### Calculated outward shift of the neighbours, maximum shift of a host atom and defect formation energy: point defects in crystals that contain titanium

This table covers 9 point defects in crystals that contain titanium. For each crystal it gives outward shift of the neighbours, maximum shift of a host atom and defect formation energy, as calculated with PBE in VASP 6.6.1.

```json
[
  {"crystal": "Ti3NbO8", "crystal structure": "P2/m", "defect": "O vacancy (site 3 of 4), cell of 23 atoms", "mean outward shift of neighbours (Å)": 0.219, "max. shift of a host atom (Å)": 0.25, "defect formation energy (eV)": 5.5},
  {"crystal": "TiVO4", "crystal structure": "Cmmm", "defect": "Ti vacancy, cell of 23 atoms", "mean outward shift of neighbours (Å)": 0.191, "max. shift of a host atom (Å)": 0.26, "defect formation energy (eV)": 7.7},
  {"crystal": "TiSi3O8", "crystal structure": "C2/m", "defect": "Ti-on-Si antisite (site 2 of 2), cell of 36 atoms", "mean outward shift of neighbours (Å)": 0.117, "max. shift of a host atom (Å)": 0.13, "defect formation energy (eV)": -0.9},
  {"crystal": "SrTiO3", "crystal structure": "cubic perovskite", "defect": "Ti vacancy, cell of 39 atoms", "mean outward shift of neighbours (Å)": 0.093, "max. shift of a host atom (Å)": 0.12, "defect formation energy (eV)": 14.5},
  {"crystal": "HfTiCN", "crystal structure": "R3m", "defect": "Hf vacancy, cell of 27 atoms", "mean outward shift of neighbours (Å)": 0.090, "max. shift of a host atom (Å)": 0.11, "defect formation energy (eV)": 5.2},
  {"crystal": "Hf2TiN3", "crystal structure": "P-3m1", "defect": "Hf vacancy (site 1 of 2), cell of 47 atoms", "mean outward shift of neighbours (Å)": 0.080, "max. shift of a host atom (Å)": 0.11, "defect formation energy (eV)": 2.2},
  {"crystal": "Sr3Ti2O7", "crystal structure": "I4/mmm", "defect": "Sr vacancy (12-fold site), cell of 23 atoms", "mean outward shift of neighbours (Å)": 0.031, "max. shift of a host atom (Å)": 0.07, "defect formation energy (eV)": 8.6},
  {"crystal": "TiTa2NbAl12", "crystal structure": "Pmmm", "defect": "Ta-on-Al antisite (site 6 of 6), cell of 32 atoms", "mean outward shift of neighbours (Å)": 0.004, "max. shift of a host atom (Å)": 0.05, "defect formation energy (eV)": 1.5},
  {"crystal": "ZrTiC2", "crystal structure": "R-3m", "defect": "Ti-on-Zr antisite, cell of 28 atoms", "mean outward shift of neighbours (Å)": -0.060, "max. shift of a host atom (Å)": 0.06, "defect formation energy (eV)": 0.2}
]
```

In most pairs of crystals, the one with the larger maximum shift of a host atom also has the larger outward shift of the neighbours. The tendency fails for the Ti vacancy in TiVO4 and the O vacancy in Ti3NbO8. The maximum shift of a host atom is 0.26 Å for the Ti vacancy in TiVO4 and 0.25 Å for the O vacancy in Ti3NbO8. The outward shift of the neighbours is 0.191 Å for the Ti vacancy in TiVO4 and 0.219 Å for the O vacancy in Ti3NbO8, so that of the Ti vacancy in TiVO4 is smaller. At 0.26 Å, the Ti vacancy in TiVO4 has the largest maximum shift of a host atom in the table. At the other end stands the Ta-on-Al antisite in TiTa2NbAl12, with 0.05 Å.

The energies are for neutral defects. Exchange of atoms is with the pure elements.